The table below lists 14 single layers. For each crystal it gives the mean nearest-neighbour distance and minimum direct gap. All values were calculated with r2SCAN in GPAW.

| crystal | mean nearest-neighbour distance (Å) | minimum direct gap (eV) |
|---|---|---|
| TiPtTe2Se2 | 2.5446 | 0.355 |
| GeSb2Se4 | 2.7676 | 0.533 |
| GeBi2S4 | 2.6982 | 0.639 |
| HfPtTe2Se2 | 2.6084 | 0.817 |
| WMoTe3Se | 2.6313 | 1.228 |
| ScAsTeSe2 | 2.7252 | 1.377 |
| SnSe2 | 2.7148 | 1.464 |
| Bi2TeSe2 | 2.9793 | 1.516 |
| ZnGeBr6 | 2.5112 | 1.865 |
| BeSiCS | 1.8923 | 2.066 |
| Pt2SnS6 | 2.4075 | 2.111 |
| SbTeCl | 2.9085 | 2.215 |
| Ga3Se2S | 2.4126 | 2.637 |
| YTeCl | 2.9011 | 2.663 |

Which crystal has the largest minimum direct gap? The answer is YTeCl, with 2.663 eV. The smallest minimum direct gap is found for TiPtTe2Se2, with 0.355 eV. Next, compare the minimum direct gap with the mean nearest-neighbour distance. In this table, the two show no clear relation.